**Calculated values: maximum gap near the Fermi level, change in volume per atom and distance to the site's neighbours of point defects in crystals that contain silicon**

This table covers 11 point defects in crystals that contain silicon. Their maximum gap near the Fermi level, change in volume per atom and distance to the site's neighbours were obtained from calculations with r2SCAN in GPAW.

| crystal | crystal structure | defect | max. gap near the Fermi level (eV) | change in volume (%) | mean distance to neighbours (Å) |
|---|---|---|---|---|---|
| Si | C2/m | 3.12% Ga | 0.530 | 0.49 | 2.435 |
| SiGe2 | P3m1 | 8.33% Ga | 0.386 | 0.36 | 2.435 |
| Si3Ge4Sn | P-43m | Ga-doped, cell of 32 atoms | 0.554 | -1.41 | 2.422 |
| Si5Ge3 | Cm | Ga-doped, cell of 32 atoms | 0.320 | 0.44 | 2.417 |
| HfSiC2 | R3m | 7.14% P, +2.25% biaxial strain in the (0001) plane | 0.810 | 2.34 | 2.381 |
| Si6Ge5C | Cm | 20% P | 0.472 | -3.15 | 2.304 |
| Si11Ge | P-4m2 | 9.09% B | 0.248 | -6.93 | 2.127 |
| Si6GeC5 | P31m | P-doped, cell of 36 atoms | 0.913 | 0.23 | 2.040 |
| SiC | P6_3mc | 6.25% Ni | 1.017 | 0.37 | 1.952 |
| Si3Ge3N8 | R3 | O-doped, cell of 28 atoms | 3.248 | 1.74 | 1.887 |
| SiO2 | rutile | 6.25% H | 4.201 | 2.02 | 1.850 |

A larger maximum gap near the Fermi level tends to go with a smaller distance to the site's neighbours, although not in every case. Si with 3.12% Ga has a larger maximum gap near the Fermi level than Si11Ge with 9.09% B (0.530 eV against 0.248 eV), yet its distance to the site's neighbours is larger, at 2.435 Å against 2.127 Å.